# Calculated lattice thermal conductivity at 300 K, density and volume per atom, crystals that contain antimony

The following table holds lattice thermal conductivity at 300 K, density and volume per atom of 17 crystals that contain antimony, as computed with r2SCAN in the unnamed code. The column of mean atomic mass comes from the chemical formula alone.

```
crystal,structure,mean atomic mass (u),lattice thermal conductivity at 300 K (W/(m K)),density (g/cm³),volume per atom (Å³)
Cu3SbTe4,I-42m,102.8,6.03,6.12,27.9
Cu2AgSbSe4,I-42m,84.1,1.39,5.78,24.2
ZnSnSb2,P-4m2,106.9,14.62,5.63,31.5
In2SbAs,I-42d,106.6,12.70,5.58,31.7
In2SbAs,P3m1,106.6,11.72,5.56,31.8
In4SbAs3,P-43m,100.7,14.81,5.55,30.2
Ga2In2Sb3As,Pmm2,101.2,11.79,5.54,30.3
Ga5InSb6,P3m1,99.5,14.72,5.53,29.9
AlGa3Sb4,P3m1,90.4,31.95,5.18,29.0
Ga6SbAs4P,P3m1,72.6,23.60,5.17,23.3
AlGaInSb3,P3m1,96.1,16.55,5.13,31.1
AlGa3Sb2As2,Cmm2,78.7,25.72,5.06,25.8
Ga4SbAsP2,I-42m,67.2,29.23,4.89,22.8
Al3Ga2Sb5,I-4m2,82.9,36.82,4.71,29.2
Al2Ga2SbAs3,Amm2,67.5,29.49,4.60,24.4
Al4GaSb5,I-4,78.6,40.06,4.45,29.3
Al2Ga2SbP3,Amm2,51.0,27.32,3.78,22.4
```

The table shows the lattice thermal conductivity at 300 K mostly running against the density: higher density, lower lattice thermal conductivity at 300 K. Not every pair follows the pattern. For AlGa3Sb4 and AlGa3Sb2As2, the densities are 5.18 g/cm³ and 5.06 g/cm³, so AlGa3Sb4 has the higher density, yet the lattice thermal conductivities at 300 K are 31.95 W/(m K) and 25.72 W/(m K), and the lattice thermal conductivity at 300 K of AlGa3Sb4 is the higher one.

The lattice thermal conductivity at 300 K is highest for Al4GaSb5 (40.06 W/(m K)) and lowest for Cu2AgSbSe4 (1.39 W/(m K)). We split the table: 11 crystals contain gallium and average 26.11 W/(m K) for the lattice thermal conductivity at 300 K, the remaining ones 10.21 W/(m K). These calculations do not show whether all of these crystals can be made, and some exist only on paper.